Table of crystals of space group I-4m2 with their band gap, density and volume per atom

For 11 crystals of space group I-4m2, the table gives the band gap, density and volume per atom that AM05 calculations in SIESTA yield. Unlike the other columns, the mean atomic mass comes from the formula alone, not from the calculations.

```
crystal    band gap (eV)  density (g/cm³)  volume per atom (Å³)  mean atomic mass (u)
LuScP2O8           4.410             5.16                10.991                 34.16
Mg4PNCl2           1.488             2.54                17.436                 26.64
Al2In3P5           1.302             3.87                23.711                 55.33
Mg4AsNCl2          1.142             2.95                18.062                 32.13
Mg4SbNCl2          0.492             3.17                19.877                 37.99
Si2Ge3Sn           0.291             4.55                23.911                 65.46
Si2Sn              0.262             3.90                24.802                 58.29
CaCoNiAs2          0.000             6.35                16.078                 61.51
Ti4CN              0.000             4.74                12.703                 36.25
Ga3Sb2As           0.000             5.37                27.173                 87.94
Ag2PdGeO4          0.000             7.88                12.086                 57.35
```

As a rule, the density is lower where the band gap is larger. Compare LuScP2O8 with Mg4SbNCl2: the band gap is 4.410 eV for LuScP2O8 and 0.492 eV for Mg4SbNCl2, while the density is 5.16 g/cm³ and 3.17 g/cm³. So the crystal with the larger band gap here has the higher density. Splitting the table, we find a mean density of 2.89 g/cm³ for the 3 crystals that contain magnesium and of 5.23 g/cm³ for all others. Of all entries, Ag2PdGeO4 has the highest density, at 7.88 g/cm³, and Mg4PNCl2 the lowest density, at 2.54 g/cm³.

Some of these crystals exist only on paper, and calculations like these cannot show whether all of them can be made.